We calculated minimum direct gaps for 8 crystals that contain oxygen. The runs used RPBE in VASP 6.6.1. Results are in the table. All geometries come from a prior relaxation with PBE. Unlike the other columns, mean atomic mass is not a calculated value. It is set by the formula.

```
crystal    structure  mean atomic mass (u)  minimum direct gap (eV)
LaCuSO        P4/nmm                    63                      1.7
Cd2SiO4       I4/mmm                    45                      1.8
VAgO3           C2/c                    41                      2.1
HfTiO4          P2/c                    48                      2.9
YScO3         I4/mcm                    36                      3.1
TiO2            Pnma                    27                      3.2
Ca2ZrSnO6       Amm2                    39                      3.2
HfO2        P4_2/nmc                    70                      4.7
```

HfO2 has the largest minimum direct gap in the table, at 4.7 eV. LaCuSO has the smallest, at 1.7 eV. There is no clear trend between the mean atomic mass and the minimum direct gap here.